# Mean nearest-neighbour distance and band gap of films with (110) faces that contain phosphorus

For this table I ran GPAW with PBEsol on 7 films with (110) faces that contain phosphorus and took their mean nearest-neighbour distance and band gap from the output.

| crystal | crystal structure | film | mean nearest-neighbour distance (Å) | band gap (eV) |
|---|---|---|---|---|
| In3As2P(110) | C222_1 | 5.7 Å | 2.5568 | 1.2 |
| CdGeP2(110) | I-42d | 10.1 Å | 2.3611 | 0.9 |
| GaP(110) | zinc blende | 9.7 Å | 2.3572 | 0.9 |
| In2AsP(110) | – | 9 Å, P at the surface | 2.5609 | 0.9 |
| TaP(110) | I4_1md | 8.2 Å | 2.4633 | 0.0 |
| TaNbP2(110) | Pmm2 | 8.2 Å | 2.4615 | 0.0 |
| WP(110) | I4_1md | 3.4 Å | 2.3833 | 0.0 |

The spread in mean nearest-neighbour distance is set by In2AsP(110), at 2.5609 Å, and GaP(110), at 2.3572 Å. Mean nearest-neighbour distance and band gap don't seem to be connected here in any obvious way.